# Volume per atom, effective electron mass and lattice parameter b for a set of crystals of space group P-1

The entries in the table are the volume per atom, effective electron mass and lattice parameter b of 6 crystals of space group P-1, computed with PBE+D3(BJ) in the unnamed plane-wave code.

| crystal | volume per atom (Å³) | electron mass (mₑ) | b (Å) |
|---|---|---|---|
| Cd3Br2Cl4 | 26.6 | 0.340 | 6.751 |
| Sn3Se2S4 | 23.6 | 0.350 | 6.451 |
| Mg2ZnCdCl8 | 22.8 | 0.454 | 7.333 |
| ZrHf2PtS8 | 20.8 | 0.512 | 6.736 |
| ZrPtS4 | 20.4 | 0.898 | 8.378 |
| ZnSn3O4 | 17.3 | 0.471 | 5.988 |

- There is a general tendency in the table for the volume per atom to be smaller when the effective electron mass is larger.
- The trend does not hold for ZrHf2PtS8 and ZnSn3O4. With 0.512 mₑ, ZrHf2PtS8 has the larger effective electron mass (against 0.471 mₑ for ZnSn3O4), but its volume per atom is larger: 20.8 Å³ against 17.3 Å³.
- The largest volume per atom in the table belongs to Cd3Br2Cl4 (26.6 Å³), the smallest to ZnSn3O4 (17.3 Å³).